The table lists the maximum shift of a host atom, outward shift of the neighbours and defect formation energy of 9 aluminium vacancies, all calculated with r2SCAN in VASP 6.6.1.

```
crystal,crystal structure,defect,max. shift of a host atom (Å),mean outward shift of neighbours (Å),defect formation energy (eV)
InAlSb2,R3m,"Al vacancy, cell of 27 atoms",0.57,-0.21,2.93
Al2SnPbO6,R3,"Al vacancy (site 2 of 2), cell of 39 atoms",0.55,0.21,7.84
Al4W,Cm,"Al vacancy (site 1 of 7), cell of 29 atoms",0.26,-0.04,3.00
Al2InN3,P3m1,"Al vacancy (site 4 of 4), cell of 47 atoms",0.25,0.24,8.28
Al2GaN3,Cm,"Al vacancy (site 4 of 4), cell of 35 atoms",0.24,0.21,9.51
AlAs,wurtzite,"Al vacancy, cell of 35 atoms",0.07,-0.04,3.23
Zr3Ta3Al2C4,P-3m1,"Al vacancy, cell of 35 atoms",0.07,-0.01,3.53
Al3Pt2,P-3m1,"Al vacancy (6-fold site), cell of 29 atoms",0.04,-0.04,2.44
Al3NiRh2,P-3m1,"Al vacancy (8-fold site), cell of 35 atoms",0.04,0.00,2.32
```

On the whole, the crystals with the larger outward shift of the neighbours also have the higher defect formation energy. The tendency fails for the Al vacancy in Al3NiRh2 against the Al vacancy in Al4W: the outward shift of the neighbours of the Al vacancy in Al3NiRh2 is larger (0.00 Å versus -0.04 Å), and still its defect formation energy is lower (2.32 eV versus 3.00 eV). The defect formation energy is highest for the Al vacancy in Al2GaN3 and lowest for the Al vacancy in Al3NiRh2: 9.51 eV against 2.32 eV.

We treat the defects as neutral and take the pure elements as the source and sink of exchanged atoms.